The following table gives calculated values for 10 crystals that contain selenium: the minimum direct gap, volume per atom, effective electron mass and effective hole mass, obtained with optB88-vdW in SIESTA 5.4.2.

| crystal | structure | minimum direct gap (eV) | volume per atom (Å³) | electron mass (mₑ) | hole mass (mₑ) |
|---|---|---|---|---|---|
| Zn2HgSe2S | I-4m2 | 0.46 | 23.8 | 0.1 | 0.1 |
| Ga2TeSe | Cm | 0.36 | 28.8 | 0.1 | 0.2 |
| GaSe | R3m | 0.50 | 26.0 | 0.1 | 0.2 |
| MgZn2Se2S | I-4m2 | 1.97 | 23.1 | 0.2 | 0.4 |
| Li2HgSnSe3S | Cm | 0.84 | 26.2 | 0.1 | 0.4 |
| Zn3SeS2 | P3m1 | 1.38 | 21.5 | 0.1 | 0.4 |
| Mg4CdSe2S3 | R3m | 2.18 | 25.2 | 0.2 | 0.6 |
| Mg6Se5S | R3 | 2.77 | 26.4 | 0.2 | 0.7 |
| Mg7Se3S4 | R3m | 2.77 | 24.9 | 0.2 | 0.8 |
| ZnCdSe2 | P-3m1 | 0.86 | 25.3 | 0.1 | 1.0 |

Of the crystals in the table, Ga2TeSe has the largest volume per atom (28.8 Å³) and Zn3SeS2 has the smallest volume per atom (21.5 Å³). The volume per atom does not rise or fall with the minimum direct gap in any consistent manner here. Averaged over the 4 crystals that contain zinc, the volume per atom comes to 23.4 Å³, compared with 26.2 Å³ for the rest.